Ionisation energy and electron affinity across sheets that contain iodine, calculated values

The ionisation energy and electron affinity of 6 sheets that contain iodine are tabulated below. I obtained them from calculations with HSEsol, carried out in VASP 6.6.1. The geometries come from an earlier relaxation with PBE.

| crystal | ionisation energy (eV) | electron affinity (eV) |
|---|---|---|
| SnPbI2Br2 | 6.85 | 4.15 |
| PbI2 | 7.12 | 3.94 |
| BiSbI6 | 6.91 | 4.04 |
| CrI3 | 6.55 | 4.48 |
| SnPbI4 | 6.64 | 3.92 |
| CuI | 5.79 | 2.42 |

Electron affinity and ionisation energy do not appear to be related in any obvious way here.